Using VASP 6.6.1 with PBEsol, we computed the Debye temperature, c-axis lattice thermal conductivity at 300 K and volume per atom of 11 crystals of space group P-3m1. The table gives the values.

```
crystal	elastic Debye temperature (K)	c-axis lattice thermal conductivity at 300 K (W/(m K))	volume per atom (Å³)
Al2GaN3	966.44	17	8.659
Sc2Al3InN6	833.19	10	9.979
AlGa2N3	814.74	11	9.038
MgZn2O3	579.78	6	9.614
CaMg2P2	510.26	7	21.151
CaBe2As2	444.29	15	17.307
Ca2MgSe3	340.43	7	23.575
BaMg2As2	318.20	5	26.418
Sr2CaSe3	284.56	8	28.331
BaCaLi2Sb2	279.94	2	26.999
CaMg2Bi2	219.14	4	29.453
```

The highest Debye temperature in the table was found for Al2GaN3, at 966.44 K. The lowest Debye temperature was that of CaMg2Bi2, at 219.14 K. On the whole, the volume per atom tended to be smaller where the Debye temperature was higher. Comparing Sc2Al3InN6 with AlGa2N3 gave an exception. Sc2Al3InN6 had a higher Debye temperature, 833.19 K against 814.74 K, and still a volume per atom that was larger, 9.979 Å³ against 9.038 Å³.